Films that contain cadmium: band gap and surface energy

The table below lists the band gap and surface energy of 14 films that contain cadmium, all calculated with PBEsol in VASP.

```
crystal             crystal structure    film  band gap (eV)  surface energy (J/m²)
Cs2MgCdBr6(10-10)               P-3m1  13.1 Å          3.370                   0.09
Cd5Se2S3(11-20)                   R3m   4.2 Å          2.022                   0.32
MgCdSeS(11-20)                   P3m1  10.4 Å          1.985                   0.41
Zn2CdSe2S(11-20)                 P3m1   8.1 Å          1.798                   0.40
Cd2TeSe(11-20)                   P3m1   6.7 Å          1.714                   0.26
Cd2HgSeS2(11-20)                 P3m1   4.2 Å          1.702                   0.27
Zn2CdHgS4(11-20)                 P3m1   9.8 Å          1.559                   0.30
MgCd4Te2Se3(11-20)                R3m   8.8 Å          1.521                   0.30
Cd5Te4S(11-20)                    R3m   6.8 Å          1.491                   0.28
SrCd2As2(10-11)                 P-3m1  10.2 Å          0.569                   0.44
Al4CdPt(11-20)                   R-3m   6.4 Å          0.000                   1.20
Cd3Pd(111)                 Cu3Au type   7.2 Å          0.000                   0.76
Hf4CdPt(100)                     C2/m  11.3 Å          0.000                   2.72
CdCuS2(11-20)                    P3m1   5.7 Å          0.000                   0.44
```

The highest surface energy in the table belongs to Hf4CdPt(100) (2.72 J/m²). The lowest surface energy belongs to Cs2MgCdBr6(10-10) (0.09 J/m²). On the whole, surface energy and band gap pull in opposite directions here: where the surface energy is higher, the band gap is usually smaller. Counterexample: MgCdSeS(11-20), surface energy 0.41 J/m², band gap 1.985 eV, against Cd5Te4S(11-20), surface energy 0.28 J/m², band gap 1.491 eV. The surface energy is higher for MgCdSeS(11-20), the band gap larger. A further exception is Cd5Se2S3(11-20) compared with Cd2HgSeS2(11-20). Its surface energy is higher, 0.32 J/m² against 0.27 J/m², but its band gap of 2.022 eV is larger than the 1.702 eV of Cd2HgSeS2(11-20).